## Sheets that contain tellurium, layer spacing, band gap, energy above the bulk and mean nearest-neighbour distance

The table below lists 8 sheets that contain tellurium with their layer spacing, band gap, energy above the bulk and mean nearest-neighbour distance. All values were calculated with rVV10 in VASP 6.6.1.

```
crystal         form  layer spacing (Å)  band gap (eV)  energy above the bulk (J/m²)  mean nearest-neighbour distance (Å)
SiTe2       2 layers               6.81          0.792                         0.370                               2.5641
Bi2Te3      3 layers              10.69          0.363                         0.406                               3.1585
SnSb2Te4    2 layers              14.08          0.351                         0.456                               3.1244
MoTe2       4 layers               7.15          0.757                         0.461                               2.7697
WTe2        2 layers               7.16          0.948                         0.463                               2.7734
WMoTe3S     2 layers               7.18          0.966                         0.482                               2.6025
MoTeSe      2 layers               6.87          0.630                         0.515                               2.6464
GeSb2Te3Se  2 layers              13.92          0.000                         0.598                               2.9777
```

The largest mean nearest-neighbour distance in the table belongs to Bi2Te3, with 3.1585 Å, and the smallest to SiTe2, with 2.5641 Å. Crystals with a larger mean nearest-neighbour distance mostly have a larger layer spacing as well. MoTe2 and WMoTe3S go against this tendency. With a mean nearest-neighbour distance of 2.7697 Å, MoTe2 is above WMoTe3S (2.6025 Å), while the layer spacing of MoTe2, 7.15 Å, is smaller than that of WMoTe3S, 7.18 Å.